For this table we calculated the minimum direct gaps of 8 crystals that contain barium, using PBE0 as implemented in VASP. We started from structures that had been relaxed with PBEsol. Unlike the other columns, the mean atomic mass is worked out from the formula alone.

| crystal | structure | minimum direct gap (eV) | mean atomic mass (u) |
|---|---|---|---|
| BaSrTi2O6 | R3m | 4.3 | 41.67 |
| BaSrTi2O6 | Imm2 | 4.2 | 41.67 |
| BaZrGe2O7 | Imma | 4.7 | 44.16 |
| BaNaCeAsO6 | F-43m | 4.4 | 47.14 |
| Ba2TiSnO6 | P4mm | 5.4 | 53.72 |
| Ba2ScTaO6 | P4/mmm | 3.3 | 59.66 |
| Ba3In2O5F2 | I4/mmm | 5.1 | 63.30 |
| BaHfSO2 | P4/mmm | 4.3 | 75.98 |

If you compare mean atomic mass with minimum direct gap row by row, no consistent trend shows up. Of all entries, Ba2ScTaO6 has the smallest minimum direct gap and Ba2TiSnO6 the largest, at 3.3 eV and 5.4 eV respectively.

Calculations of this kind do not show whether all of these crystals can actually be made, and some of them exist only on paper.